The band gaps of crystals that contain aluminium

Using VASP 6.6.1 with G0W0@PBEsol, the band gaps were computed for 8 crystals that contain aluminium. The table below summarises the results. Before these calculations, the structures had been relaxed using PBE. The column of mean atomic mass followed from the formula alone and was not part of the calculated results.

| crystal | structure | band gap (eV) | mean atomic mass (u) |
|---|---|---|---|
| AlF3 | ReO3 type | 12.20 | 20.99 |
| Sc3AlO6 | R3 | 6.66 | 25.78 |
| Ga3AlN4 | P3m1 | 3.35 | 36.52 |
| Al2AsP | P3m1 | 2.26 | 39.96 |
| Al2GaAs3 | Imm2 | 1.96 | 58.08 |
| Al2AsP | P-4m2 | 1.80 | 39.96 |
| InAlN2 | P3m1 | 1.78 | 42.45 |
| Al4SbAs2P | Cm | 1.56 | 51.31 |

The largest band gap in the table was that of AlF3 (12.20 eV), and the smallest was that of Al4SbAs2P (1.56 eV). The band gap and the mean atomic mass generally moved in opposite directions: a larger band gap mostly went with a lower mean atomic mass. This tendency did not hold for Al2GaAs3 and InAlN2. Although Al2GaAs3 had the larger band gap (1.96 eV against 1.78 eV), its mean atomic mass of 58.08 u was higher than the 42.45 u of InAlN2. Splitting the table gave a mean band gap of 1.90 eV for the 4 crystals that contain arsenic and of 6.00 eV for the others.